**Crystals of space group Fm-3m: density, band gap and volume per atom**

I calculated the density, band gap and volume per atom of 11 crystals of space group Fm-3m with PBE, using Quantum ESPRESSO, and put the results in the table below. The mean atomic mass column comes straight from the chemical formula, not from the calculations. Band gaps calculated with PBE are usually smaller than measured ones. Whether all of these crystals can be made is not something these calculations show. Some of them exist only on paper.

```
crystal     mean atomic mass (u)  density (g/cm³)  band gap (eV)  volume per atom (Å³)
CuPt7                     178.64           19.567            0.0                15.160
Cs2PtI6                   135.81            4.986            0.6                45.233
Cs2LiInBr6                 86.70            4.228            1.6                34.049
NiMo3                      86.64            9.817            0.0                14.654
Na2YAuBr6                  81.13            3.831            1.6                35.165
CsTlF3                     78.86            5.650            2.1                23.175
TiMoPb2O6                  65.42            8.507            0.0                12.770
Sr2FeOsO6                  51.73            6.865            0.0                12.513
WMoO6                      46.97            5.575            0.2                13.990
Sr2VInO6                   43.70            5.597            1.7                12.966
RbKCu2F6                   36.56            4.375            0.0                13.878
```

The volume per atom ranges from 12.513 Å³ for Sr2FeOsO6 up to 45.233 Å³ for Cs2PtI6. In general, the volume per atom and the mean atomic mass go up together here. Where the volume per atom is larger, the mean atomic mass tends to be higher too. One case that doesn't fit is Na2YAuBr6 compared with CuPt7. The volume per atom of Na2YAuBr6 is 35.165 Å³ and that of CuPt7 is 15.160 Å³, but the mean atomic mass of Na2YAuBr6 (81.13 u) is lower than the 178.64 u of CuPt7. Taking only the 3 crystals that contain caesium, the average volume per atom is 34.152 Å³. The remaining crystals average 16.387 Å³.